# Computed mean nearest-neighbour distance, electron affinity, band gap and surface energy of films that contain aluminium

The table below holds calculated values of mean nearest-neighbour distance, electron affinity, band gap and surface energy for 10 films that contain aluminium. All of them come from PBEsol runs in Quantum ESPRESSO 7.5.

| crystal | crystal structure | film | mean nearest-neighbour distance (Å) | electron affinity (eV) | band gap (eV) | surface energy (J/m²) |
|---|---|---|---|---|---|---|
| Y2AlGaN4(010) | Cm | 7.0 Å | 1.9499 | 2.1 | 1.59 | 0.9 |
| ScAlO3(100) | C2/m | 6.2 Å | 1.8294 | 2.1 | 4.48 | 0.6 |
| ScAlCu2O4(010) | C2/m | 4.5 Å | 1.8356 | 2.6 | 1.81 | 1.2 |
| ScAlGaN3(110) | I4mm | 8.6 Å | 2.0325 | 2.6 | 1.57 | 1.0 |
| AlPO4(001) | P2_1 | 4.5 Å | 1.5716 | 2.6 | 5.66 | 0.5 |
| GaAlN2(100) | P-4m2 | 7.9 Å | 1.8715 | 3.8 | 1.81 | 2.2 |
| Al2O3(001) | C2/m | 16.4 Å | 1.7754 | 3.8 | 2.84 | 1.7 |
| AlGaPN(010) | Cm | 8.7 Å | 1.9995 | 4.0 | 0.81 | 0.8 |
| AlGaInP3(010) | Cm | 7.9 Å | 2.3683 | 4.2 | 1.28 | 0.8 |
| AlIn2P3(010) | Cc | 12.2 Å | 2.4097 | 4.2 | 1.16 | 0.8 |

The table shows a tendency for the band gap to decrease as the mean nearest-neighbour distance increases. AlGaInP3(010) breaks the pattern relative to AlGaPN(010). Its mean nearest-neighbour distance is larger (2.3683 Å against 1.9995 Å), and still its band gap is larger (1.28 eV against 0.81 eV).